### Calculated formation energy, mean nearest-neighbour distance, density and effective electron mass in crystals of space group Immm

The table lists formation energy, mean nearest-neighbour distance, density and effective electron mass for 8 crystals of space group Immm. All values were calculated with r2SCAN in VASP.

```
crystal	formation energy (eV/atom)	mean nearest-neighbour distance (Å)	density (g/cm³)	electron mass (mₑ)
Ge2PbTe3	-0.135	3.00	6.92	0.08
MgPb2S3	-0.944	2.75	6.24	0.27
ZrSn3O8	-2.341	2.07	6.44	0.29
Mg5Zn2O7	-2.619	2.10	4.60	0.35
Mg5Cd2Se7	-1.213	2.75	5.02	0.36
Mg5Zn2Se7	-1.184	2.70	4.78	0.40
Mg5Zn2S7	-1.386	2.57	3.30	0.48
HfSi3O8	-2.990	1.80	6.01	0.85
```

Of the crystals in the table, HfSi3O8 has the largest effective electron mass, at 0.85 mₑ. The smallest effective electron mass belongs to Ge2PbTe3, at 0.08 mₑ. Where the effective electron mass is larger, the density is usually lower. One exception is HfSi3O8. Its effective electron mass of 0.85 mₑ exceeds the 0.35 mₑ of Mg5Zn2O7. Its density, 6.01 g/cm³, is nevertheless higher than the 4.60 g/cm³ of Mg5Zn2O7. In the series Mg5Zn2O7 0.35 mₑ, Mg5Zn2S7 0.48 mₑ, Mg5Zn2Se7 0.40 mₑ, one element moves down a group. The effective electron mass follows no steady direction.